With CP2K 2026.2, the band gap and ionisation energy were computed at the LDA level for 12 films that contain mercury, which are collected in the following table. Prior to these calculations, all structures were relaxed with PBEsol.

```
crystal,crystal structure,film,band gap (eV),ionisation energy (eV)
MnHgTeSe(11-20),P3m1,8.8 Å,0.2,4.95
HgSnN2(11-20),P3m1,5.3 Å,0.2,5.63
Hg5Ge3Sn2S5(11-20),–,"9 Å, Sn at the surface",0.5,4.79
Ga10Hg5Se6S4(010),–,"9 Å, S at the surface",0.8,5.18
CdHg4Te5(11-20),R3m,9.2 Å,0.9,5.12
ZnHg4Te4Se(11-20),R3m,6.7 Å,0.9,5.17
Hg5Se2S3(11-20),R3m,6.4 Å,1.1,5.72
Zn2Hg3Te4Se(11-20),R3m,8.8 Å,1.1,5.23
Cd3HgTe4(010),Cm,11.5 Å,1.2,5.38
Zn2HgTe3(11-20),P3m1,8.8 Å,1.4,5.23
Zn3Hg2S5(11-20),R3m,7.8 Å,1.5,5.96
CdHg2S3(11-20),P3m1,4.2 Å,1.5,5.78
```

At the upper end of the range of ionisation energy lies Zn3Hg2S5(11-20) with 5.96 eV. At the lower end lies Hg5Ge3Sn2S5(11-20) with 4.79 eV. For most crystals in the table, a larger band gap is accompanied by a higher ionisation energy. One deviation is found for CdHg4Te5(11-20) and HgSnN2(11-20). The band gap is 0.9 eV for CdHg4Te5(11-20) and 0.2 eV for HgSnN2(11-20), while the ionisation energy is 5.12 eV and 5.63 eV, so the ionisation energy of CdHg4Te5(11-20) is lower despite its larger band gap.